**Crystals of space group R-3m and their calculated Young's modulus, volume per atom and Poisson's ratio**

The table below lists the Young's modulus, volume per atom and Poisson's ratio of 11 crystals of space group R-3m, calculated with PET-OMat-S in UPET 0.3.1.

| crystal | Young's modulus (GPa) | volume per atom (Å³) | Poisson's ratio |
|---|---|---|---|
| Al3Co2Ni2 | 164.0 | 12.39 | 0.3036 |
| Fe2CoNi | 131.0 | 11.24 | 0.3689 |
| GdY | 40.9 | 32.62 | 0.2967 |
| Ti3Co4Rh | 136.5 | 12.79 | 0.3741 |
| K2PbBi3 | 19.7 | 36.91 | 0.3737 |
| InBiTe2 | 35.2 | 35.04 | 0.2630 |
| Nb7Fe6 | 148.2 | 14.80 | 0.3414 |
| LaNdBi2 | 59.7 | 35.77 | 0.2921 |
| Cu3Rh | 174.4 | 12.57 | 0.3226 |
| YTlSe2 | 57.9 | 29.51 | 0.2560 |
| Ti2CrWC4 | 393.3 | 9.85 | 0.2436 |

At the upper end of the Poisson's ratio values is Ti3Co4Rh with 0.3741. At the lower end is Ti2CrWC4 with 0.2436. I see no clear relation between the Young's modulus and the Poisson's ratio in this table. A mean Poisson's ratio of 0.3489 is found for the 3 crystals that contain cobalt, compared with 0.2986 for the remainder.